For 7 crystals of space group Cmc2_1 that contain oxygen, the formation energy and effective electron mass were computed at the r2SCAN level with VASP 6.6.1. The results are collected in the table.

| crystal | formation energy (eV/atom) | electron mass (mₑ) |
|---|---|---|
| In4CO4 | -1.10 | 0.2 |
| ZnCd2O3 | -1.34 | 0.1 |
| Zn2CdO3 | -1.50 | 0.1 |
| Ga4CO4 | -1.54 | 0.3 |
| Al4CO4 | -2.57 | 0.4 |
| Na2SiO3 | -2.60 | 0.5 |
| NbAlO4 | -2.92 | 2.4 |

Of all entries, the formation energy is highest for In4CO4 (-1.10 eV/atom) and lowest for NbAlO4 (-2.92 eV/atom). The formation energy is mostly lower where the effective electron mass is larger. An exception is formed by In4CO4 and Zn2CdO3: the effective electron mass of In4CO4 (0.2 mₑ) is larger than that of Zn2CdO3 (0.1 mₑ), yet its formation energy (-1.10 eV/atom) is higher than that of Zn2CdO3 (-1.50 eV/atom). Along Al4CO4 -2.57 eV/atom, Ga4CO4 -1.54 eV/atom, In4CO4 -1.10 eV/atom, where only one element changes down a group of the periodic table, the formation energy increases steadily.